**Point defects in crystals that contain aluminium and their computed distance to the site's neighbours, change in volume per atom and density of states near the Fermi level**

Below are distance to the site's neighbours, change in volume per atom and density of states near the Fermi level of 9 point defects in crystals that contain aluminium. They come from PBEsol calculations run in VASP.

```
crystal      crystal structure                                             defect  mean distance to neighbours (Å)  change in volume (%)  DOS within 0.4 eV of the Fermi level (states/eV per atom)
Nb3Al                    Pm-3n                         Hf-doped, cell of 32 atoms                           3.0181                 0.744                                                       1.23
Ti2NbAl9                  C2/m                         Ga-doped, cell of 36 atoms                           2.8063                -0.182                                                       0.36
AlCo                     P-3m1                                           8.33% Sn                           2.7444                 3.031                                                       0.87
Al4CoNi3                P4/mmm  8.33% Pt, +1.5% biaxial strain in the (001) plane                           2.6928                 1.089                                                       0.54
SrAl4                   I4/mmm                                           12.5% Ge                           2.6398                -0.838                                                       0.36
Al2CuRu                 P4/mmm                         Si-doped, cell of 32 atoms                           2.5137                -0.439                                                       0.39
Al2Ni                CdI2 type                         Ge-doped, cell of 27 atoms                           2.4472                 0.156                                                       0.43
Cr2AlB2                   Cmmm                                              25% V                           2.1826                 2.199                                                       0.67
Nb3Al2Mo3C4              P-3m1                                           11.1% Ti                           2.1522                -0.416                                                       0.42
```

The largest distance to the site's neighbours belongs to Hf-doped Nb3Al. The smallest belongs to Nb3Al2Mo3C4 with 11.1% Ti. The change in volume per atom and the distance to the site's neighbours show no clear relation in this table.